### Calculated values of substitution energy and distance to the site's neighbours for gallium-doped crystals

The table reports substitution energy and distance to the site's neighbours for 12 gallium-doped crystals. These values were not measured but calculated, with PET-OMAD-S in UPET 0.3.1.

```
crystal    crystal structure                                                              defect  substitution energy (eV)  mean distance to neighbours (Å)
CaSi2                   R-3m                                          Ga-doped, cell of 24 atoms                      -0.2                            2.391
InMo6As                 Pm-3                                          Ga-doped, cell of 32 atoms                      -1.5                            2.739
Si6GeC3                   Cm                                          Ga-doped, cell of 30 atoms                       0.7                            2.305
HgReO3      cubic perovskite                                          Ga-doped, cell of 40 atoms                      -0.7                            1.997
MgZn2S3                 P3m1  Ga-doped, +1% biaxial strain in the (0001) plane, cell of 24 atoms                       1.1                            2.330
WSiC2                 P6_3mc                                          Ga-doped, cell of 32 atoms                       1.3                            2.009
PdSi                   P2_13                                          Ga-doped, cell of 32 atoms                      -0.6                            2.780
SiGe3                  P-6m2                                          Ga-doped, cell of 32 atoms                       0.0                            2.407
Cu2HgGeS4             Pmn2_1                                          Ga-doped, cell of 32 atoms                      -0.7                            2.281
Ru2B3               P6_3/mmc                                          Ga-doped, cell of 40 atoms                       1.9                            2.345
Zr2Si                 I4/mcm                                          Ga-doped, cell of 24 atoms                       1.0                            2.792
Si3Ge                     R3                                          Ga-doped, cell of 24 atoms                       0.4                            2.396
```

The substitution energy is highest for Ga-doped Ru2B3 (1.9 eV) and lowest for Ga-doped InMo6As (-1.5 eV). Within this set, the substitution energy cannot be inferred from the distance to the site's neighbours, as no clear trend connects the two. Nearly matching distances to the site's neighbours (2.780 Å and 2.792 Å) are found for Ga-doped PdSi and Ga-doped Zr2Si, yet their substitution energies of -0.6 eV and 1.0 eV are clearly distinct.

The defect energies are stated for neutral defects, with atoms exchanged with the pure elements.